## Calculated density of states near the Fermi level, formation energy and Young's modulus of crystals of three elements

For 15 crystals of three elements, Quantum ESPRESSO 7.5 calculations at the PBEsol level give the density of states near the Fermi level, formation energy and Young's modulus shown below.

| crystal | structure | DOS within 0.2 eV of the Fermi level (states/eV per atom) | formation energy (eV/atom) | Young's modulus (GPa) |
|---|---|---|---|---|
| Sc3InC | Pm-3m | 0.150 | -0.735 | 206.9 |
| LiIn2Pt | Heusler | 0.249 | -0.532 | 94.9 |
| TaMoN | P4/nmm | 0.250 | -0.917 | 468.2 |
| NaMoO2 | R-3m | 0.261 | -1.738 | 249.1 |
| Li2AgGe | F-43m | 0.266 | -0.346 | 84.0 |
| ZrHf3N4 | Pm-3m | 0.316 | -1.955 | 421.6 |
| Al2CuAg | P2/m | 0.321 | -0.066 | 97.4 |
| HfZnAu2 | Heusler | 0.405 | -0.470 | 64.6 |
| SrFe2P2 | I4/mmm | 0.473 | -0.900 | 159.0 |
| YRu2Si2 | I4/mmm | 0.507 | -0.933 | 214.1 |
| VW2N3 | R32 | 0.509 | -0.748 | 592.2 |
| HfNi2Si2 | I4/mmm | 0.519 | -0.822 | 219.1 |
| TiTaAl2 | P4/mmm | 0.676 | -0.317 | 183.6 |
| NbAlCu2 | Heusler | 0.729 | -0.075 | 117.2 |
| Sc3MoN | Pm-3m | 1.026 | -0.612 | 154.9 |

The Young's modulus is mostly lower where the formation energy is higher. VW2N3 and YRu2Si2 break the pattern. The formation energy of VW2N3 is higher (-0.748 eV/atom against -0.933 eV/atom), but its Young's modulus is higher (592.2 GPa against 214.1 GPa).

The tendency also fails for Al2CuAg and HfZnAu2. Although the formation energy of Al2CuAg is higher (-0.066 eV/atom against -0.470 eV/atom), its Young's modulus is higher (97.4 GPa against 64.6 GPa). Mean Young's modulus: 409.2 GPa for the 4 crystals that contain nitrogen, 153.6 GPa for the rest.